# Table of electron affinity and ionisation energy for films with (010) faces

All values in the table were calculated with PBEsol using GPAW. They cover the electron affinity and ionisation energy of 9 films with (010) faces.

```
crystal          crystal structure              film  electron affinity (eV)  ionisation energy (eV)
Na2ZnGeO4(010)              C222_1             7.7 Å                   2.512                     4.9
SiGe5(010)                    Imm2  18.0 Å, H-capped                   3.751                     4.3
Ge2BiSbTe5(010)                 Cm             6.1 Å                   3.826                     4.5
Ge2TeS(010)                     Cm            11.9 Å                   4.133                     4.8
ZnCdSe2(010)                    Cm            10.3 Å                   4.165                     5.7
NaNO2(010)                    Imm2            10.8 Å                   4.194                     6.2
AlInP2(010)                     Cm             6.0 Å                   4.430                     5.6
TiO2(010)                     Pbca             4.6 Å                   4.695                     8.1
Al2GaAs3(010)                 Imm2             6.0 Å                   4.966                     5.2
```

Of all entries, the ionisation energy is highest for TiO2(010), at 8.1 eV, and lowest for SiGe5(010), at 4.3 eV. Where the ionisation energy is higher, the electron affinity is usually larger too.

NaNO2(010) and Al2GaAs3(010) do not follow this: NaNO2(010) has the higher ionisation energy (6.2 eV against 5.2 eV), but its electron affinity is smaller (4.194 eV against 4.966 eV). Splitting the table into the 4 crystals that contain germanium and the rest gives mean ionisation energies of 4.6 eV and 6.2 eV.